Values: lattice parameter a, formation energy and band gap of 11 crystals of space group Pmm2 that contain nitrogen, obtained from rVV10 calculations run in the unnamed code. The mean atomic mass follows directly from the formula.

| crystal | a (Å) | mean atomic mass (u) | formation energy (eV/atom) | band gap (eV) |
|---|---|---|---|---|
| AlGaB2N4 | 2.797 | 22 | -0.694 | 2.4 |
| Ga2B2AsN3 | 3.102 | 35 | 0.052 | 1.0 |
| GaB3P2N2 | 3.075 | 24 | -0.095 | 0.6 |
| GaB3As2N2 | 3.177 | 35 | 0.144 | 0.2 |
| TaWCN | 2.888 | 98 | -0.556 | 0.0 |
| TaNbCN | 2.898 | 75 | -0.706 | 0.0 |
| TaVCN | 2.801 | 64 | -0.615 | 0.0 |
| GaB3Sb2N2 | 3.432 | 47 | 0.493 | 0.0 |
| HfTaCN | 2.912 | 96 | -0.711 | 0.0 |
| AlB3P2N2 | 2.812 | 19 | 0.040 | 0.0 |
| InB3As2N2 | 3.298 | 41 | 0.384 | 0.0 |

Crystals with a higher formation energy mostly have a larger lattice parameter a as well. The trend fails for TaVCN against HfTaCN. With the higher formation energy (-0.615 eV/atom against -0.711 eV/atom), TaVCN has the smaller lattice parameter a (2.801 Å against 2.912 Å). The 3 crystals that contain arsenic have a mean lattice parameter a of 3.192 Å, the others one of 2.952 Å.